Calculated maximum shift of a host atom, defect formation energy and density of states near the Fermi level of point defects in crystals that contain tungsten

This table contains maximum shift of a host atom, defect formation energy and density of states near the Fermi level of 12 point defects in crystals that contain tungsten. The values come from rev-vdW-DF2 calculations run in CP2K 2026.2.

| crystal | crystal structure | defect | max. shift of a host atom (Å) | defect formation energy (eV) | DOS within 0.4 eV of the Fermi level (states/eV per atom) |
|---|---|---|---|---|---|
| Ta2ReWS8 | Pmm2 | S vacancy (next to 2 Ta and 1 W), cell of 23 atoms | 0.108 | 3.3 | 0.2 |
| ZrW2 | cubic Laves | Zr vacancy, cell of 23 atoms | 0.023 | 6.1 | 0.8 |
| NbWMo2S8 | Pmm2 | W-on-Mo antisite (site 2 of 2), cell of 24 atoms | 0.010 | 0.0 | 0.2 |
| NbW2SnS8 | P-6m2 | S vacancy (site 1 of 4), cell of 35 atoms | 0.107 | 4.1 | 0.3 |
| NbW2MoS8 | Pmm2 | W vacancy (site 1 of 2), cell of 23 atoms | 0.095 | 6.2 | 0.6 |
| W4Si5Ge3 | Amm2 | Si-on-W antisite (next to 2 Ge and 8 Si), cell of 24 atoms | 0.210 | 4.2 | 0.3 |
| NbW2Si5Ge | Cm | Si vacancy (site 5 of 5), cell of 26 atoms | 0.149 | 2.8 | 0.4 |
| TaWTe4 | P-6m2 | W vacancy, cell of 23 atoms | 0.120 | 2.3 | 0.7 |
| HfWSe2S2 | P3m1 | Se vacancy (next to 3 W), cell of 23 atoms | 0.120 | 3.7 | 0.3 |
| TaWSe2S2 | P-6m2 | W-on-Ta antisite, cell of 24 atoms | 0.054 | 0.7 | 0.3 |
| NbWS4 | Pmma | W-on-Nb antisite, cell of 24 atoms | 0.040 | 0.7 | 0.4 |
| TaWS4 | P-6m2 | W vacancy, cell of 23 atoms | 0.087 | 6.1 | 0.6 |

In this table, maximum shift of a host atom and defect formation energy appear unrelated. The maximum shift of a host atom ranges from 0.010 Å for the W-on-Mo antisite in NbWMo2S8 to 0.210 Å for the Si-on-W antisite in W4Si5Ge3.

Each defect is neutral, and the reference for its energy is the pure elements with which atoms are exchanged.